**Crystals of space group Fm-3m: effective electron mass and minimum direct gap**

The table lists the effective electron mass and minimum direct gap of 12 crystals of space group Fm-3m, calculated with LAK in VASP. Before these calculations, each structure was relaxed with r2SCAN. Unlike the other columns, the mean atomic mass follows directly from the formula.

| crystal | electron mass (mₑ) | minimum direct gap (eV) | mean atomic mass (u) |
|---|---|---|---|
| K2AgSbBr6 | 0.29 | 2.39 | 79 |
| Cs2AgSbBr6 | 0.29 | 2.40 | 97 |
| K2AuSbCl6 | 0.28 | 1.85 | 61 |
| Cs2RbAsBr6 | 0.51 | 3.23 | 91 |
| K2GeBr6 | 0.34 | 1.15 | 70 |
| Ba2ZrPbO6 | 0.37 | 2.82 | 67 |
| Na2AgSbBr6 | 0.29 | 2.39 | 76 |
| K3InCl6 | 0.48 | 4.65 | 44 |
| K2InAuCl6 | 0.25 | 0.33 | 60 |
| K2ScAuCl6 | 0.52 | 2.91 | 53 |
| Rb2AgSbBr6 | 0.29 | 2.39 | 88 |
| Li2AgSbBr6 | 0.29 | 2.39 | 72 |

Where the minimum direct gap is larger, the effective electron mass is mostly larger as well. K2AgSbBr6 runs against this: its minimum direct gap is larger than that of K2GeBr6 (2.39 eV against 1.15 eV), but its effective electron mass is smaller (0.29 mₑ against 0.34 mₑ). The minimum direct gap is largest for K3InCl6 (4.65 eV) and smallest for K2InAuCl6 (0.33 eV).